Computed density and mean nearest-neighbour distance of crystals of space group Cmmm

The table lists the density and mean nearest-neighbour distance of 8 crystals of space group Cmmm, calculated with SevenNet-l3i5 in SevenNet 0.13.0. The calculations do not produce the mean atomic mass. The formula determines it.

| crystal | density (g/cm³) | mean atomic mass (u) | mean nearest-neighbour distance (Å) |
|---|---|---|---|
| SrCu2O3 | 5.34 | 44 | 2.03 |
| ZrTi2N | 5.46 | 50 | 2.14 |
| LaGdCuO4 | 7.27 | 61 | 2.17 |
| Ba3Ti2TaO9 | 6.78 | 56 | 2.18 |
| Hf3SnO8 | 9.81 | 65 | 2.20 |
| Li2CoCl4 | 2.63 | 31 | 2.48 |
| TiV | 5.41 | 49 | 2.70 |
| Pb4SeS3 | 7.48 | 125 | 3.01 |

At 9.81 g/cm³, the density of Hf3SnO8 is the highest in the set. Li2CoCl4 has the lowest, 2.63 g/cm³. In general, where the mean atomic mass is higher, the density is higher too. One exception is Pb4SeS3 compared with Hf3SnO8. Its mean atomic mass is higher (125 u against 65 u), while its density is lower (7.48 g/cm³ against 9.81 g/cm³). The atoms of Pb4SeS3 are heavier than those of Hf3SnO8, yet Pb4SeS3 has the lower density. Its volume per atom of 27.841 Å³ against 11.036 Å³ for Hf3SnO8 explains this, because density is mean atomic mass over volume per atom. The mean density is 7.30 g/cm³ over the 4 crystals that contain oxygen and 5.25 g/cm³ over the others.